### Results for crystals that contain indium: elastic constant C11, volume per atom, Poisson's ratio and shear modulus

We calculated the elastic constant C11, volume per atom, Poisson's ratio and shear modulus of 15 crystals that contain indium with PET-OMat-S, using UPET, and collect the results here.

| crystal | structure | C11 (GPa) | volume per atom (Å³) | Poisson's ratio | shear modulus (GPa) |
|---|---|---|---|---|---|
| Ga3InSb2As2 | P3m1 | 87.5 | 28.41 | 0.254 | 28 |
| In2HgS4 | I-4 | 38.0 | 27.15 | 0.260 | 16 |
| AlInSbAs | P3m1 | 84.8 | 29.73 | 0.274 | 26 |
| AlIn6As2P5 | R3m | 103.4 | 26.45 | 0.275 | 30 |
| AlIn2Sb2P | P3m1 | 78.9 | 30.88 | 0.279 | 23 |
| AlIn2Sb3 | I-4m2 | 70.9 | 34.28 | 0.282 | 20 |
| ScInB2O6 | R-3 | 303.5 | 10.59 | 0.293 | 73 |
| Sc3Al3In5BN12 | P31m | 245.9 | 13.23 | 0.317 | 61 |
| Mg2InCuS4 | I-42m | 77.3 | 22.38 | 0.333 | 22 |
| InCuPd2 | I4/mmm | 180.6 | 15.68 | 0.347 | 46 |
| CrInCoCu | P4mm | 126.3 | 14.60 | 0.347 | 38 |
| In2TeN | R-3m | 103.7 | 20.95 | 0.379 | 20 |
| In2CuSn | P4/mmm | 72.7 | 22.66 | 0.416 | 9 |
| InPb | CsCl type | 37.3 | 29.98 | 0.417 | 6 |
| In2Au2SnSb | R3m | 73.8 | 25.85 | 0.451 | 6 |

- In this table, ScInB2O6 has the highest elastic constant C11, at 303.5 GPa, and InPb the lowest, at 37.3 GPa.
- Crystals with a higher elastic constant C11 mostly have a higher shear modulus as well, though the trend is not strict.
- The trend does not hold for In2TeN and AlInSbAs. With 103.7 GPa against 84.8 GPa, In2TeN has the higher elastic constant C11, and still its shear modulus, at 20 GPa, is lower than that of AlInSbAs, at 26 GPa.